Using AM05 in Elk, the Fermi velocities were calculated for 12 crystals of two elements, and the results are tabulated below. The geometries used were relaxed with PBE in advance. Unlike the other columns, the mean atomic mass comes from the formula alone.

| crystal | structure | mean atomic mass (u) | mean Fermi velocity (×10⁵ m/s) |
|---|---|---|---|
| RuSi2 | fluorite | 52.41 | 5.47 |
| NbGa3 | I4/mmm | 75.52 | 3.29 |
| NiRu | R-3m | 79.88 | 3.51 |
| NiSb | rock salt | 90.23 | 8.55 |
| WN | WC type | 98.92 | 6.98 |
| TaP | WC type | 105.96 | 4.09 |
| InAg | CsCl type | 111.34 | 12.08 |
| TaV | R-3m | 115.95 | 3.56 |
| TaV | P2_1/m | 115.95 | 3.15 |
| Ta2Cu | P4/mmm | 141.82 | 4.38 |
| IrRu | R-3m | 146.64 | 6.78 |
| LaHg | CsCl type | 169.75 | 3.08 |

Values of Fermi velocity range from 3.08 ×10⁵ m/s for LaHg to 12.08 ×10⁵ m/s for InAg. The Fermi velocity does not follow the mean atomic mass in any clear way here. Of the entries, 4 contain tantalum. Their mean Fermi velocity is 3.79 ×10⁵ m/s, compared with 6.22 ×10⁵ m/s for the others.